Here are 9 crystals of space group P6_3mc, each with its band gap, effective hole mass and effective electron mass. None of these numbers is measured. They come from LDA calculations that I ran in SIESTA. The geometries were relaxed beforehand, using PBEsol.

```
crystal   band gap (eV)  hole mass (mₑ)  electron mass (mₑ)
Si2PbC3            0.41            0.52                 0.6
Al2BN3             4.28            0.80                 0.5
Sc2BN3             2.35            2.53                 0.4
NaTlO              0.82            1.52                 0.3
Zn3PbTe4           0.33            0.54                 0.2
In2BN3             0.56            0.24                 0.1
MgZn3Te4           1.46            0.26                 0.1
Zn3CdTe4           1.09            0.20                 0.1
Zn3HgTe4           0.74            0.15                 0.1
```

I see a general tendency for the effective electron mass to be larger when the effective hole mass is larger. It is a tendency, not a law. The rule does not hold for NaTlO compared with Si2PbC3. Its effective hole mass is larger (1.52 mₑ versus 0.52 mₑ), but its effective electron mass is smaller (0.3 mₑ versus 0.6 mₑ). Splitting the table in two, I get a mean effective electron mass of 0.1 mₑ for the 4 crystals that contain tellurium and of 0.4 mₑ for the rest.